Crystals that contain boron: volume per atom and density

Listed below are the volume per atom and density of 11 crystals that contain boron. The numbers come from calculations with PBE as the method and the unnamed code as the code. Mean atomic masses were worked out from the formulas and do not depend on the method of calculation.

```
crystal    structure  volume per atom (Å³)  density (g/cm³)  mean atomic mass (u)
SiB6          P6/mmm                 11.53             1.91                 13.28
Mg2B     cubic Laves                 18.82             1.75                 19.81
CaB2        I4_1/amd                 12.28             2.78                 20.57
CrAlBN2       P4/mmm                 15.30             2.56                 23.56
B3As              Cm                 11.49             3.88                 26.84
BaMg2B2       I4/mmm                 18.30             3.77                 41.51
Zr2B3          Pm-3m                 15.06             4.74                 42.98
BSe           I4/mcm                 16.70             4.46                 44.89
Ga2BAs3         P3m1                 20.35             5.10                 62.50
BaB             I4mm                 29.30             4.20                 74.07
BBi2            Pnnm                 23.91             9.93                142.92
```

As a rule, where the volume per atom is larger, the mean atomic mass is higher too. The tendency does not hold for Mg2B compared with Zr2B3. With 18.82 Å³ its volume per atom is larger than the 15.06 Å³ of Zr2B3, while its mean atomic mass of 19.81 u is lower than 42.98 u. The volume per atom spans from 11.49 Å³ for B3As to 29.30 Å³ for BaB.